I calculated the density and mean nearest-neighbour distance of 10 crystals of space group P6_3/mmc that contain carbon with revTPSS, using VASP, and the table lists the results. The column of mean atomic mass needs no calculation, since the formula fixes it.

| crystal | density (g/cm³) | mean atomic mass (u) | mean nearest-neighbour distance (Å) |
|---|---|---|---|
| C | 3.5 | 12 | 1.54 |
| TiC | 4.1 | 30 | 2.08 |
| V2AlC | 5.0 | 35 | 2.19 |
| HfC | 10.8 | 95 | 2.21 |
| ZrC | 5.6 | 52 | 2.24 |
| Ti2CS | 4.7 | 35 | 2.24 |
| GaMo2C | 8.7 | 68 | 2.27 |
| Mo2AlC | 7.3 | 58 | 2.28 |
| Nb2AlC | 6.5 | 56 | 2.35 |
| Zr2AlC | 5.3 | 55 | 2.48 |

The highest density in the table belongs to HfC (10.8 g/cm³), the lowest to C (3.5 g/cm³). On the whole, the density is higher where the mean atomic mass is higher.

Zr2AlC has a higher mean atomic mass than ZrC (55 u against 52 u), yet its density is lower: 5.3 g/cm³ against 5.6 g/cm³. Although the atoms of Zr2AlC are heavier than those of ZrC, each occupies 17.2 Å³ against 15.3 Å³. That is why Zr2AlC is the less dense crystal. In the series TiC 4.1 g/cm³, ZrC 5.6 g/cm³, HfC 10.8 g/cm³ a single element is replaced by the next one down its group each time, and each replacement raises the density.